# Lattice parameter a, density and lattice parameter b of crystals of space group I2_12_12_1 that contain phosphorus

We calculated the lattice parameter a, density and lattice parameter b of 8 crystals of space group I2_12_12_1 that contain phosphorus with r2SCAN, using the unnamed plane-wave code. The results are given in the table.

```
crystal	a (Å)	density (g/cm³)	b (Å)
PNO	4.447	2.717	4.77
MgSiAsP	5.779	2.977	5.85
CdSiAsP	5.763	4.537	5.84
GaInAsP	5.790	5.003	5.79
MgPbAsP	6.008	5.040	6.10
CdGeAsP	5.824	5.072	5.91
ZnSnSbP	5.950	5.215	5.98
ZnSnBiP	5.948	6.279	6.07
```

Where the lattice parameter a is larger, the density is usually higher too. MgPbAsP and ZnSnBiP go against this tendency. The lattice parameter a of MgPbAsP is larger (6.008 Å against 5.948 Å), yet its density is lower (5.040 g/cm³ against 6.279 g/cm³). MgSiAsP and GaInAsP are close in lattice parameter a (5.779 Å, 5.790 Å) but not in density (2.977 g/cm³, 5.003 g/cm³).